For 11 crystals of space group I-4 that contain phosphorus, the table gives the elastic constant C11 and bulk modulus as calculated with PET-OMat-S in UPET 0.3.1.

| crystal | C11 (GPa) | bulk modulus (GPa) |
|---|---|---|
| Al4GaP5 | 135 | 80.5 |
| BeCdSi2P4 | 131 | 82.3 |
| Zn2SiSnP4 | 114 | 72.6 |
| Al4SbAsP2 | 104 | 68.6 |
| CdCuGe2P4 | 98 | 71.5 |
| Cu2SiSnP4 | 94 | 79.9 |
| LiZnPO4 | 90 | 62.5 |
| MgCdSn2P4 | 81 | 55.4 |
| LiAlSn2P4 | 78 | 53.4 |
| SrCdSn2P4 | 70 | 42.0 |
| VPO4 | 36 | 13.7 |

The bulk modulus and the elastic constant C11 mostly go up together in this table. The tendency fails for Cu2SiSnP4 against Al4SbAsP2: the bulk modulus of Cu2SiSnP4 is higher (79.9 GPa versus 68.6 GPa), and still its elastic constant C11 is lower (94 GPa versus 104 GPa). A similar bulk modulus does not guarantee a similar elastic constant C11: Al4GaP5 and Cu2SiSnP4 give 80.5 GPa and 79.9 GPa, but 135 GPa and 94 GPa.